**Crystals with the Heusler structure that contain molybdenum: mean nearest-neighbour distance, maximum zone-centre phonon frequency without LO shift and minimum optical phonon frequency**

PET-OMAD-S calculations in UPET 0.3.1 give the mean nearest-neighbour distance, maximum zone-centre phonon frequency without LO shift and minimum optical phonon frequency of the 7 crystals with the Heusler structure that contain molybdenum listed here.

| crystal | mean nearest-neighbour distance (Å) | max. phonon at Γ, no LO shift (cm⁻¹) | min. optical phonon at Γ (cm⁻¹) |
|---|---|---|---|
| Ti2NiMo | 2.63 | 256.65 | 204.7 |
| Ti2IrMo | 2.67 | 261.67 | 181.9 |
| Ti2PtMo | 2.69 | 249.89 | 173.1 |
| LiTa2Mo | 2.73 | 468.41 | 115.7 |
| TiNbMo2 | 2.74 | 272.69 | 151.8 |
| NbWMo2 | 2.74 | 237.07 | 179.9 |
| Ta2HgMo | 2.83 | 178.36 | 103.8 |

- At 2.83 Å, the mean nearest-neighbour distance of Ta2HgMo is the largest in the table. At 2.63 Å, that of Ti2NiMo is the smallest.
- As a rule, where the minimum optical phonon frequency is higher, the mean nearest-neighbour distance is smaller.
- NbWMo2 and LiTa2Mo run against this: NbWMo2 has the higher minimum optical phonon frequency (179.9 cm⁻¹ against 115.7 cm⁻¹), yet its mean nearest-neighbour distance is larger (2.74 Å against 2.73 Å).